The table lists defect formation energy and maximum shift of a host atom for 11 boron vacancies in crystals that contain phosphorus, calculated with PET-OMat-S in UPET 0.3.1.

| crystal | crystal structure | defect | defect formation energy (eV) | max. shift of a host atom (Å) |
|---|---|---|---|---|
| B8PN7 | Cm | B vacancy (site 3 of 8), cell of 47 atoms | 5.61 | 0.26 |
| B6P | R-3m | B vacancy (next to 6 B), cell of 27 atoms | 4.03 | 0.19 |
| BP | wurtzite | B vacancy, cell of 35 atoms | 3.76 | 0.05 |
| B5P4N | Cm | B vacancy (site 1 of 5), cell of 29 atoms | 3.70 | 0.11 |
| AlB4P5 | Cm | B vacancy (site 2 of 4), cell of 29 atoms | 2.78 | 0.51 |
| Al2BP3 | I-4m2 | B vacancy, cell of 29 atoms | 2.23 | 0.23 |
| B4SbP3 | P-43m | B vacancy, cell of 31 atoms | 1.33 | 0.61 |
| B2PN | R3m | B vacancy (next to 3 N and 1 P), cell of 27 atoms | 1.18 | 0.38 |
| B5AsP2N2 | Cm | B vacancy (site 2 of 5), cell of 39 atoms | 0.74 | 0.24 |
| GaBP2 | P3m1 | B vacancy, cell of 35 atoms | 0.67 | 1.77 |
| InBSbP | R3m | B vacancy, cell of 27 atoms | 0.67 | 0.53 |

Maximum shift of a host atom and defect formation energy tend to move in opposite directions in this table. The tendency does not hold for the B vacancy in B8PN7 compared with the B vacancy in B5P4N. Although the maximum shift of a host atom of the B vacancy in B8PN7 is larger (0.26 Å against 0.11 Å), its defect formation energy, 5.61 eV, is higher than the 3.70 eV of the B vacancy in B5P4N.

The defects carry no charge, and the pure elements serve as the reservoirs for exchanged atoms.